**Results for crystals that contain hafnium: minimum direct gap, effective electron mass and formation energy**

For 10 crystals that contain hafnium, we calculated the minimum direct gap, effective electron mass and formation energy with PBE, using CP2K 2026.2. The results are collected in the table below. The mean atomic mass listed alongside is simply derived from each formula.

| crystal | minimum direct gap (eV) | electron mass (mₑ) | formation energy (eV/atom) | mean atomic mass (u) |
|---|---|---|---|---|
| Li2HfWO6 (C2) | 3.6 | 3.0 | -2.62 | 47.22 |
| Hf2SiGeO8 (Pmmm) | 1.4 | 0.3 | -2.64 | 48.81 |
| KLaHfTiO6 (F-43m) | 2.2 | 0.6 | -3.10 | 50.04 |
| HfSiGePbO8 (P2) | 1.1 | 0.3 | -1.97 | 51.20 |
| HfGeO4 (I-4m2) | 2.9 | 0.5 | -2.47 | 52.52 |
| BaSrZrHfO6 (F-43m) | 3.4 | 0.5 | -3.35 | 59.07 |
| Ba2HfTiO6 (Amm2) | 3.1 | 0.8 | -3.27 | 59.70 |
| BaSr2Hf3O9 (P-3m1) | 3.9 | 0.5 | -3.43 | 66.14 |
| ZrHf2Pb3O9 (P-3m1) | 2.4 | 0.3 | -2.52 | 80.92 |
| HfNiSi (half-Heusler) | 1.2 | 0.7 | -0.82 | 88.42 |

Looking at the minimum direct gap, the largest value belongs to BaSr2Hf3O9 (3.9 eV) and the smallest to HfSiGePbO8 (1.1 eV). On the whole, the formation energy falls as the minimum direct gap rises. One departure concerns HfGeO4 and Hf2SiGeO8. With 2.9 eV, HfGeO4 has a larger minimum direct gap than Hf2SiGeO8 with 1.4 eV, but its formation energy is higher: -2.47 eV/atom compared with -2.64 eV/atom.